Distance to the site's neighbours and change in volume per atom of gold-doped crystals

For each of 10 gold-doped crystals, distance to the site's neighbours and change in volume per atom are given. These were obtained with PET-OMat-S, run in UPET.

| crystal | crystal structure | defect | mean distance to neighbours (Å) | change in volume (%) |
|---|---|---|---|---|
| Mg2ZnO3 | C2/m | Au-doped, cell of 36 atoms | 2.304 | 3.0 |
| Cu | fcc | Au-doped, cell of 27 atoms | 2.620 | 2.2 |
| BiFeO3 | R3c | Au-doped, cell of 40 atoms | 2.193 | 1.7 |
| ZnSnO3 | R3c | Au-doped, cell of 40 atoms | 2.186 | 1.6 |
| CoIrSi4 | R-3m | Au-doped, cell of 24 atoms | 2.566 | 1.0 |
| CoRh | R-3m | Au-doped, cell of 32 atoms | 2.677 | 1.0 |
| Pt2SiGe | Pm | Au-doped, cell of 32 atoms | 2.769 | 0.9 |
| AlPtMo6 | Pm-3 | Au-doped, cell of 32 atoms | 2.825 | 0.4 |
| Ga5In3Sb8 | Pm | Au-doped, cell of 32 atoms | 2.719 | −0.2 |
| LaMg2Al3 | P6/mmm | Au-doped, cell of 36 atoms | 2.773 | −1.0 |

Where the change in volume per atom is larger, the distance to the site's neighbours is usually smaller. Against this trend, the distance to the site's neighbours of Au-doped Mg2ZnO3 (2.304 Å) is larger than that of Au-doped ZnSnO3 (2.186 Å), even though the change in volume per atom of Au-doped Mg2ZnO3 (3.0 %) is larger than that of Au-doped ZnSnO3 (1.6 %). The largest distance to the site's neighbours is found for Au-doped AlPtMo6 (2.825 Å), the smallest for Au-doped ZnSnO3 (2.186 Å). A mean distance to the site's neighbours of 2.228 Å is found for the 3 crystals that contain oxygen, against 2.707 Å for the rest.